Using PBE0 as implemented in the unnamed plane-wave code, we obtain the electron affinity, band gap and ionisation energy of 8 films that contain indium, shown in the table. Before these calculations, the crystal structures are relaxed with PBE.

```
crystal,crystal structure,film,electron affinity (eV),band gap (eV),ionisation energy (eV)
InAs(110),zinc blende,15.3 Å,3.980,1.56,5.5
In2CS(11-20),R3m,11.5 Å,3.933,1.51,5.4
Ga3InSb4(11-20),R3m,11.2 Å,3.570,1.61,5.2
ScAl2InO6(010),P2_1/c,10.3 Å,3.564,3.97,7.5
Ga2InAs2P(11-20),P3m1,8.2 Å,3.327,2.49,5.8
YScInN3(100),Imm2,10.0 Å,3.143,1.45,4.6
MgAlInO4(11-20),R3m,5.0 Å,3.134,3.82,7.0
Y2ScInN4(100),I4/mmm,7.2 Å,2.541,1.78,4.3
```

The data show a broad trend in which the ionisation energy is higher where the band gap is larger. The tendency does not hold for Y2ScInN4(100) and In2CS(11-20). With a band gap of 1.78 eV, Y2ScInN4(100) exceeds In2CS(11-20) (1.51 eV) in this respect, but its ionisation energy of 4.3 eV is lower than that of In2CS(11-20), which is 5.4 eV. The band gap ranges from 1.45 eV for YScInN3(100) to 3.97 eV for ScAl2InO6(010).